Table of Young's modulus and maximum zone-centre phonon frequency without LO shift for crystals of space group Cm that contain phosphorus

Here we look at 9 crystals of space group Cm that contain phosphorus. Their Young's modulus and maximum zone-centre phonon frequency without LO shift were calculated with PET-OMat-S in UPET and are given in the table.

| crystal | Young's modulus (GPa) | max. phonon at Γ, no LO shift (cm⁻¹) |
|---|---|---|
| Al3In3As4P2 | 85 | 368.5 |
| Al4GaAsP4 | 114 | 427.9 |
| AlGa3In2P6 | 102 | 417.6 |
| Al5AsP3N | 121 | 626.1 |
| Y2Sc3InP6 | 122 | 322.6 |
| Al8SbP7 | 106 | 446.7 |
| In5AsP3N | 81 | 464.8 |
| Al2In4As3P3 | 81 | 371.4 |
| Al4AsP3 | 112 | 422.6 |

If we split the table, the 5 crystals that contain indium come to a mean Young's modulus of 94 GPa, compared with 113 GPa for the others. In this table the maximum zone-centre phonon frequency without LO shift and the Young's modulus are not related in any clear way.